Comparison of crystals that contain aluminium by birefringences

We calculated the birefringences of 17 crystals that contain aluminium with PBEsol in VASP and list the results below. Unlike the other columns, the mean atomic mass comes from the formula, not from the calculations.

```
crystal     structure  birefringence, extraordinary less ordinary index  mean atomic mass (u)
AlAgS2           P3m1                                            0.1790                  49.7
AlAgS2          I-42d                                           -0.0675                  49.7
CsAlO2          Fd-3m                                            0.0000                  48.0
BaSrNbAlO6      F-43m                                            0.0000                  44.1
LuAlGa2O6          R3                                           -0.0272                  43.7
AlCuS2          I-42d                                           -0.0145                  38.7
ScAlGa2N4       P-42m                                           -0.0219                  33.4
Zn2Al3GaO8       R-3m                                            0.0304                  29.2
AlGa2BN4        P-42m                                            0.0302                  29.2
YAl3N4           P3m1                                           -0.1052                  28.2
ScAl3N4          P3m1                                           -0.0043                  22.7
MgTiAl2O6         R-3                                            0.2740                  22.2
ScAl2BN4        P-42m                                           -0.0710                  20.7
AlN          P6_3/mmc                                            0.1011                  20.5
Al2O3          I4/mmm                                           -0.0091                  20.4
AlPO4          P3_221                                            0.0097                  20.3
LiAlO2       P4_12_12                                           -0.0204                  16.5
```

The lowest birefringence, -0.1052, belongs to YAl3N4, and the highest, 0.2740, to MgTiAl2O6. No consistent trend links the birefringence to the mean atomic mass here. ScAl2BN4 and AlN are almost alike in mean atomic mass, at 20.7 u and 20.5 u, while their values of birefringence, -0.0710 and 0.1011, are well apart.